Using the unnamed code and the PBEsol method, we computed the change in volume per atom and substitution energy for 8 point defects in crystals that contain silver, and the table gathers them in one place.

```
crystal      crystal structure                      defect  change in volume (%)  substitution energy (eV)
AlAgHg2S4                I-42m  Sb-doped, cell of 32 atoms                   2.1                     1.572
In3AgP2Se2               P-4m2  Pb-doped, cell of 32 atoms                   1.4                     1.372
FeAg3C6N6                P-31m   B-doped, cell of 32 atoms                   1.1                     0.907
In4CuAg3Te8                P-4  Sb-doped, cell of 32 atoms                  -0.3                     0.881
CuAg2PSe4                  I-4  As-doped, cell of 40 atoms                   1.0                     0.270
LaAg2                     Imma  Cd-doped, cell of 24 atoms                   0.6                    -0.123
Ag2S3                     Fdd2  Cu-doped, cell of 30 atoms                  -5.5                    -0.343
In5AgSe4S4               P-42m  Al-doped, cell of 28 atoms                  -1.6                    -0.933
```

- The change in volume per atom ranges from -5.5 % for Cu-doped Ag2S3 up to 2.1 % for Sb-doped AlAgHg2S4.
- Crystals with a larger change in volume per atom tend to have a higher substitution energy as well.
- Compare As-doped CuAg2PSe4 and Sb-doped In4CuAg3Te8: the change in volume per atom is larger for As-doped CuAg2PSe4 (1.0 %, against -0.3 %), while the substitution energy is lower (0.270 eV, against 0.881 eV).
- Of the crystals in the table, 3 contain sulfur. Their mean change in volume per atom is -1.7 %, against 0.8 % for the others.

All defects are treated as neutral, with energies given for atoms exchanged with the pure elements.